## Calculated defect formation energy and maximum atomic spin moment for point defects in crystals that contain vanadium

We calculated the defect formation energy and maximum atomic spin moment of 6 point defects in crystals that contain vanadium with PBE+D3(BJ), using VASP, and list them in the table.

| crystal | crystal structure | defect | defect formation energy (eV) | max. spin moment of an atom (μB) |
|---|---|---|---|---|
| VS2 | P6_3/mmc | F interstitial, cell of 25 atoms | -1.2 | 0.761 |
| VWSe2S2 | P3m1 | S-on-V antisite, cell of 24 atoms | 4.3 | 0.001 |
| VWMo2S8 | Pmm2 | Mo vacancy (site 2 of 2), cell of 23 atoms | 5.0 | 0.009 |
| VWSe4 | P-6m2 | Se vacancy (next to 3 W), cell of 23 atoms | 3.2 | 0.853 |
| VMoTe2S2 | P3m1 | V vacancy, cell of 23 atoms | 2.9 | 0.149 |
| VMoSe2S2 | P3m1 | Se vacancy (next to 3 V), cell of 23 atoms | 1.8 | 0.000 |

The maximum atomic spin moment ranges from 0.000 μB for the Se vacancy in VMoSe2S2 up to 0.853 μB for the Se vacancy in VWSe4. For these crystals, there is no evident connection between the maximum atomic spin moment and the defect formation energy. The 3 crystals that contain molybdenum have a mean maximum atomic spin moment of 0.053 μB, against 0.538 μB for the others. The defect energies are for neutral defects, with atoms exchanged with the pure elements.